Below are 13 films that contain iron with their density of states near the Fermi level and surface energy. The values come from calculations with PBEsol, run in VASP.

| crystal | crystal structure | film | DOS within 0.2 eV of the Fermi level (states/eV per atom) | surface energy (J/m²) |
|---|---|---|---|---|
| MnFe2Co(110) | P4mm | 5.9 Å | 1.349 | 2.9 |
| MgFeO2(11-20) | R-3m | 4.4 Å | 0.482 | 1.8 |
| FeCoNi(010) | Imm2 | 7.0 Å | 1.202 | 2.8 |
| Ti2FeS4(001) | C2/m | 5.1 Å | 0.711 | 1.6 |
| FeNi2(110) | Pmmm | 4.0 Å | 1.113 | 2.3 |
| FeCoP(001) | Pnma | 9.7 Å | 0.730 | 2.4 |
| Fe2Ni(010) | Immm | 6.8 Å | 1.063 | 2.7 |
| FeNi(101) | P4/mmm | 12.1 Å | 0.811 | 2.5 |
| Fe4Ni(110) | I4/m | 4.4 Å | 1.249 | 3.0 |
| Fe2Co2NiPt(010) | Amm2 | 5.5 Å | 1.162 | 2.7 |
| Fe4Co(001) | I4/mmm | 7.0 Å | 1.183 | 3.0 |
| FeCo2Ni3(100) | C2/m | 4.0 Å | 1.075 | 2.3 |
| FeNiB2(110) | Amm2 | 5.2 Å | 0.606 | 2.4 |

Where the density of states near the Fermi level is higher, the surface energy is mostly higher as well. This does not hold for FeNi2(110) and FeNi(101). FeNi2(110) has the higher density of states near the Fermi level of the two, 1.113 states/eV per atom against 0.811 states/eV per atom. Its surface energy of 2.3 J/m² is lower than the 2.5 J/m² of FeNi(101). The table can be split by whether the crystals contain cobalt. The 6 that do have a mean density of states near the Fermi level of 1.117 states/eV per atom. The others have a mean of 0.862 states/eV per atom.